**Calculated lattice parameter b, volume per atom and lattice parameter c for crystals of space group P2**

The table below lists the lattice parameter b, volume per atom and lattice parameter c of 12 crystals of space group P2, calculated with rev-vdW-DF2 in CP2K. Keep in mind that the mean atomic mass comes straight from the formula, not from the calculations.

\begin{tabular}{lrrrr}
\hline
crystal & b (Å) & volume per atom (Å³) & c (Å) & mean atomic mass (u) \\
\hline
ZrHfCl8 & 7.3619 & 27.11 & 6.2862 & 55 \\
ZrTa2SnS8 & 7.3922 & 22.05 & 6.2760 & 69 \\
ZrPt2SnS8 & 7.1537 & 21.28 & 6.1925 & 71 \\
ZrTi2SnS8 & 7.1669 & 21.01 & 6.1457 & 47 \\
ZrMo2SnS8 & 7.2297 & 20.45 & 5.9244 & 55 \\
GeSn3O8 & 5.7430 & 11.73 & 5.2147 & 46 \\
HfTa2Si2Ge4 & 6.8343 & 16.38 & 4.9902 & 99 \\
HfTiNb2Si8 & 8.4613 & 15.03 & 4.9892 & 53 \\
Ge3SnO8 & 5.5303 & 10.29 & 4.9771 & 39 \\
HfTiMo2Si8 & 8.4353 & 14.44 & 4.9222 & 54 \\
NbVWSi6 & 6.4879 & 13.76 & 4.6936 & 55 \\
NbVMoSi6 & 6.4894 & 13.77 & 4.6928 & 45 \\
\hline
\end{tabular}

Crystals with a larger lattice parameter c mostly have a larger volume per atom as well. GeSn3O8 does not fit this tendency. Its lattice parameter c is larger than that of HfTiMo2Si8 (5.2147 Å against 4.9222 Å), yet its volume per atom is smaller (11.73 Å³ against 14.44 Å³). Ge3SnO8 and NbVMoSi6 are a further exception. Ge3SnO8 has the larger lattice parameter c (4.9771 Å against 4.6928 Å), yet its volume per atom is smaller (10.29 Å³ against 13.77 Å³). Of all the crystals listed, ZrHfCl8 comes out with the largest lattice parameter c (6.2862 Å), while NbVMoSi6 has the smallest (4.6928 Å).

Calculations of this type leave open whether every one of these crystals can be made, and some have only ever existed on paper.